Calculated minimum direct gap and ionisation energy for 11 films with (110) faces. Method PBE, program CP2K 2026.2. Structures relaxed beforehand with r2SCAN.

```
crystal,crystal structure,film,minimum direct gap (eV),ionisation energy (eV)
GaCuS2(110),I-42d,9.4 Å,1.42,5.3
Rb2Se(110),antifluorite,5.7 Å,1.63,3.1
LiF(110),rock salt,10.1 Å,6.17,7.1
LuPO4(110),I4_1/amd,9.6 Å,4.67,7.5
ScNiSb(110),half-Heusler,4.3 Å,0.49,3.8
SiO2(110),I-42d,8.8 Å,4.16,8.2
RbBr(110),rock salt,14.9 Å,3.69,5.4
InAgS2(110),I-42d,8.4 Å,1.30,5.8
InAgSe2(110),I-42d,8.6 Å,1.15,5.7
Rb2SiF6(110),Fm-3m,9.2 Å,6.55,8.1
Ge(110),diamond,"10.2 Å, H-capped",1.08,4.4
```

Where the minimum direct gap is larger, the ionisation energy is mostly higher too. Counterexample: minimum direct gap of Rb2Se(110) is larger than that of InAgSe2(110) (1.63 eV, 1.15 eV), yet the ionisation energy of Rb2Se(110) is lower (3.1 eV, 5.7 eV). The largest minimum direct gap belongs to Rb2SiF6(110) (6.55 eV) and the smallest to ScNiSb(110) (0.49 eV).